## Crystals of space group P4/mmm: volume per atom and density of states near the Fermi level

For 16 crystals of space group P4/mmm, volume per atom and density of states near the Fermi level were calculated with WC, using GPAW 26.7.0. The table gives the results.

| crystal | volume per atom (Å³) | DOS within 0.2 eV of the Fermi level (states/eV per atom) |
|---|---|---|
| NiRu | 12.0 | 1.4 |
| TaCo2Ru | 12.7 | 1.0 |
| NiPt | 12.9 | 2.0 |
| FeNiPt2 | 13.2 | 1.2 |
| NiAg | 13.6 | 1.5 |
| FeNiAu2 | 14.3 | 0.7 |
| TiRh2W | 14.6 | 0.9 |
| Ti2InW | 17.0 | 0.7 |
| HfTaGe2 | 18.5 | 0.5 |
| Al2Mo | 18.8 | 0.5 |
| Zr2TiZn | 18.9 | 1.1 |
| Na2Mg3P2S | 18.9 | 0.2 |
| Cd2Rh | 20.4 | 0.4 |
| AuSn | 21.3 | 0.4 |
| LiBi | 23.4 | 0.3 |
| BaPbBi2 | 32.6 | 0.7 |

BaPbBi2 has the largest volume per atom in the table, 32.6 Å³. NiRu has the smallest, 12.0 Å³. Crystals with a higher density of states near the Fermi level mostly have a smaller volume per atom. Against the trend, BaPbBi2 has a higher density of states near the Fermi level than Na2Mg3P2S, 0.7 states/eV per atom against 0.2 states/eV per atom, and a volume per atom that is larger, 32.6 Å³ against 18.9 Å³.